The table below lists the density, mean nearest-neighbour distance and formation energy I have calculated so far for 9 crystals that contain lanthanum, using MACE-MPA-0 in MACE. The mean atomic mass column is taken from the formulas and not from any of the runs.

| crystal | structure | density (g/cm³) | mean nearest-neighbour distance (Å) | formation energy (eV/atom) | mean atomic mass (u) |
|---|---|---|---|---|---|
| Ca3LaTaAl3O12 | Amm2 | 5.185 | 2.0131 | -3.143 | 36 |
| LaNbO4 | P2/c | 5.791 | 2.0149 | -3.271 | 49 |
| LaAsO3 | P2_1/m | 5.949 | 1.9460 | -2.601 | 52 |
| KLa2TaO6 | P4mm | 6.298 | 2.2039 | -3.115 | 59 |
| NaLaHf2O6 | Imm2 | 7.597 | 2.1447 | -3.444 | 61 |
| LaSi2 | P4_132 | 4.848 | 2.6406 | -0.468 | 65 |
| Sr2LaTaN4 | C2/m | 7.219 | 2.3110 | -1.074 | 69 |
| LaGaGe | I-4m2 | 6.609 | 2.7579 | -0.756 | 94 |
| La4BiSbS4 | P4/mmm | 5.542 | 2.9899 | -1.529 | 101 |

On the whole, a larger mean nearest-neighbour distance is mostly found in the crystals whose mean atomic mass is higher. The trend does not hold for LaAsO3 and Ca3LaTaAl3O12. Although the mean atomic mass of LaAsO3 is higher (52 u compared with 36 u), its mean nearest-neighbour distance of 1.9460 Å is smaller than the 2.0131 Å of Ca3LaTaAl3O12. Of the crystals in the table, La4BiSbS4 has the largest mean nearest-neighbour distance (2.9899 Å) and LaAsO3 the smallest mean nearest-neighbour distance (1.9460 Å).